The following table holds 12 crystals of three elements. For each of them the electron–phonon coupling constant and elastic constant C12 were calculated with r2SCAN, and the program used was the unnamed code.

| crystal | structure | electron–phonon coupling λ | C12 (GPa) |
|---|---|---|---|
| ZrHf3N4 | Pm-3m | 0.92 | 120 |
| TaMo2N3 | P-62m | 0.84 | 184 |
| Ti2RuMo | P4/mmm | 0.48 | 156 |
| TiAl2Ag | P4/mmm | 0.47 | 80 |
| TaVN | P3m1 | 0.46 | 127 |
| TaW2C3 | P-6m2 | 0.43 | 226 |
| TaNbN2 | P-3m1 | 0.38 | 230 |
| InAuPd2 | P-3m1 | 0.30 | 110 |
| Ti3CdC | Pm-3m | 0.30 | 69 |
| HfNbN | P3m1 | 0.24 | 143 |
| AlNiRh | P3m1 | 0.22 | 122 |
| TaVC | P3m1 | 0.19 | 155 |

Of all the crystals in the table, ZrHf3N4 has the largest electron–phonon coupling constant, 0.92, and TaVC the smallest, 0.19. We find no clear connection between the electron–phonon coupling constant and the elastic constant C12 of these crystals. If we take the 5 crystals that contain nitrogen, their electron–phonon coupling constant averages 0.57. For the rest of the table the average is 0.34.